Strontium-doped crystals and their distance to the site's neighbours and change in volume per atom

For 12 strontium-doped crystals, we calculated the distance to the site's neighbours and change in volume per atom with PET-OMAD-S, running UPET. Here is what came out.

| crystal | crystal structure | defect | mean distance to neighbours (Å) | change in volume (%) |
|---|---|---|---|---|
| BaFe2AsP | I4mm | Sr-doped, cell of 25 atoms | 3.582 | −1.30 |
| BaTiO3 | R3m | Sr-doped, cell of 35 atoms | 2.789 | −1.16 |
| ZrTi2Pb3O9 | Pm | Sr-doped, cell of 30 atoms | 2.668 | −0.82 |
| Ba7Ga4As9 | Pmmn | Sr-doped, cell of 40 atoms | 3.220 | −0.80 |
| Ba5Ga5Sn | P-6m2 | Sr-doped, cell of 33 atoms | 3.497 | −0.70 |
| BaB6 | Pm-3m | Sr-doped, cell of 56 atoms | 3.111 | −0.59 |
| BaTaO3 | cubic perovskite | Sr-doped, cell of 40 atoms | 2.847 | −0.51 |
| NaGe3P3 | Pmc2_1 | Sr-doped, cell of 28 atoms | 3.089 | 1.12 |
| Y2Sc2AlN5 | R3m | Sr-doped, cell of 30 atoms | 2.482 | 1.43 |
| YScInN3 | P3m1 | Sr-doped, cell of 24 atoms | 2.475 | 1.75 |
| CaN2 | I4/mmm | Sr-doped, cell of 24 atoms | 2.618 | 2.43 |
| MgO | rock salt | Sr-doped, cell of 54 atoms | 2.297 | 3.18 |

On the whole, the change in volume per atom goes down as the distance to the site's neighbours goes up, although some crystals may not fit the trend. Compare Sr-doped Ba5Ga5Sn with Sr-doped BaTiO3. The distance to the site's neighbours is larger for Sr-doped Ba5Ga5Sn (3.497 Å against 2.789 Å), but the change in volume per atom of Sr-doped Ba5Ga5Sn is larger (−0.70 % against −1.16 %).

Likewise, Sr-doped BaB6 has a larger distance to the site's neighbours than Sr-doped ZrTi2Pb3O9 (3.111 Å and 2.668 Å), while its change in volume per atom is larger, with −0.59 % for Sr-doped BaB6 and −0.82 % for Sr-doped ZrTi2Pb3O9. The 6 crystals that contain barium have a mean distance to the site's neighbours of 3.174 Å, compared with 2.605 Å for the rest. Sr-doped BaFe2AsP comes out on top for distance to the site's neighbours with 3.582 Å, while Sr-doped MgO sits at the bottom with 2.297 Å.